The table lists the maximum shift of a host atom, outward shift of the neighbours and defect formation energy of 11 point defects in crystals that contain tantalum, calculated with SevenNet-l3i5+D3(BJ) in SevenNet.

| crystal | crystal structure | defect | max. shift of a host atom (Å) | mean outward shift of neighbours (Å) | defect formation energy (eV) |
|---|---|---|---|---|---|
| K2TaNbO6 | P4/mmm | K vacancy, cell of 29 atoms | 0.09 | 0.024 | 4.6 |
| Ta3NbN4 | Cmm2 | Nb vacancy, cell of 31 atoms | 0.09 | 0.057 | 3.6 |
| Ba2TaAlO6 | P4/mmm | Ba vacancy, cell of 39 atoms | 0.10 | 0.029 | 8.1 |
| Ta3NbO10 | P1 | O vacancy (site 1 of 10), cell of 27 atoms | 0.11 | 0.090 | 5.8 |
| TaNb2N3 | R32 | Ta vacancy, −1% biaxial strain in the (0001) plane, cell of 23 atoms | 0.11 | 0.107 | 4.2 |
| Mg4Ta2Se9 | P-3c1 | Mg vacancy (site 1 of 2), cell of 29 atoms | 0.19 | −0.108 | 3.1 |
| Ba3Sr2Ta2Nb2O15 | P3m1 | O vacancy (site 1 of 5), cell of 23 atoms | 0.30 | 0.209 | 5.5 |
| NaLiTaNbO6 | R3 | Nb vacancy, cell of 39 atoms | 0.49 | 0.148 | 16.5 |
| LaTaSi2O8 | I-4m2 | Si vacancy (site 1 of 2), cell of 35 atoms | 0.54 | −0.244 | 10.2 |
| LaTaO4 | P2_1/c | Ta vacancy, cell of 23 atoms | 1.37 | −0.184 | 13.8 |
| Li3TaO4 | Pmn2_1 | Ta vacancy, cell of 31 atoms | 1.63 | −0.516 | 14.2 |

The defect formation energy is highest for the Nb vacancy in NaLiTaNbO6 and lowest for the Mg vacancy in Mg4Ta2Se9, at 16.5 eV and 3.1 eV. Where the defect formation energy is higher, the maximum shift of a host atom is mostly larger as well. Against this, the K vacancy in K2TaNbO6 has a higher defect formation energy than the Mg vacancy in Mg4Ta2Se9 (4.6 eV against 3.1 eV) but a smaller maximum shift of a host atom (0.09 Å against 0.19 Å). The same reversal holds for the Ba vacancy in Ba2TaAlO6 relative to the O vacancy in Ba3Sr2Ta2Nb2O15: a higher defect formation energy (8.1 eV against 5.5 eV) together with a smaller maximum shift of a host atom (0.10 Å against 0.30 Å). Of the crystals, 8 contain oxygen. Their mean defect formation energy is 9.8 eV, against 3.6 eV for the rest. The defects are neutral, and their energies refer to atoms exchanged with the pure elements.